**Table of density, elastic constant C11 and Debye temperature for crystals that contain mercury**

This table covers 15 crystals that contain mercury. For each crystal it gives the density, elastic constant C11 and Debye temperature. The values come from calculations with Stillinger-Weber, run in LAMMPS. Calculations of this kind do not show whether these crystals can be made. Some of them exist only on paper.

| crystal | structure | density (g/cm³) | C11 (GPa) | elastic Debye temperature (K) |
|---|---|---|---|---|
| Hg5TeS4 | I-4m2 | 7.86 | 86.79 | 179.6 |
| ZnHg4Te4Se | I-4 | 7.70 | 64.89 | 153.0 |
| Cd2Hg5Se7 | R3m | 7.54 | 84.22 | 187.1 |
| ZnHg2Te3 | P3m1 | 7.40 | 73.79 | 155.9 |
| HgCdSe2 | R3m | 7.00 | 88.22 | 205.4 |
| HgCdTe2 | R3m | 6.97 | 67.39 | 161.4 |
| HgCdTe2 | P6_3mc | 6.97 | 66.60 | 161.4 |
| ZnCdHgTe3 | P3m1 | 6.61 | 77.01 | 174.6 |
| Cd4HgTe5 | P3m1 | 6.31 | 68.99 | 177.2 |
| Zn3HgSe4 | P-4m2 | 6.15 | 100.97 | 230.6 |
| Cd2HgSeS2 | I-4m2 | 6.09 | 106.05 | 256.7 |
| Zn5HgTe5S | P3m1 | 6.02 | 86.22 | 206.9 |
| Cd5HgSeS5 | P31m | 5.47 | 111.87 | 291.1 |
| Cd4HgS5 | R3m | 5.41 | 115.79 | 298.6 |
| Zn2Cd2HgS5 | R3m | 5.24 | 132.54 | 304.5 |

Crystals with a higher Debye temperature mostly have a lower density. Hg5TeS4 and HgCdTe2 (R3m) go against this tendency. The Debye temperature of Hg5TeS4 is higher, at 179.6 K against 161.4 K. Yet its density is higher, at 7.86 g/cm³ against 6.97 g/cm³. Consider the 6 crystals that contain sulfur. Their density has a mean of 6.01 g/cm³. The other crystals have a mean density of 6.96 g/cm³. The highest density belongs to Hg5TeS4. The lowest density belongs to Zn2Cd2HgS5.